**Comparing crystals that contain oxygen by density and band gap**

The table below lists the density and band gap of 11 crystals that contain oxygen, all calculated with r2SCAN in the unnamed plane-wave code.

| crystal | structure | density (g/cm³) | band gap (eV) |
|---|---|---|---|
| CuO | P4_2/mmc | 6.16 | 0.0 |
| CoO | rock salt | 7.44 | 0.0 |
| WO | NiAs type | 15.42 | 0.0 |
| Cu2O | Pn-3m | 6.21 | 0.8 |
| V2O5 | C2/c | 4.23 | 1.6 |
| SnO2 | P6_422 | 3.67 | 2.6 |
| HfTi3O8 | Pmm2 | 5.63 | 3.3 |
| KScMo2O8 | P-3m1 | 3.22 | 4.1 |
| HfO2 | P2_1/c | 10.10 | 4.6 |
| SiO2 | I4_122 | 2.25 | 5.6 |
| SiO2 | Ama2 | 2.21 | 6.4 |

There is a rough trend that the density is lower where the band gap is larger. The trend breaks for HfO2 and V2O5. HfO2 has a band gap of 4.6 eV and V2O5 one of 1.6 eV, yet the density is 10.10 g/cm³ for HfO2 and 4.23 g/cm³ for V2O5, so higher for HfO2.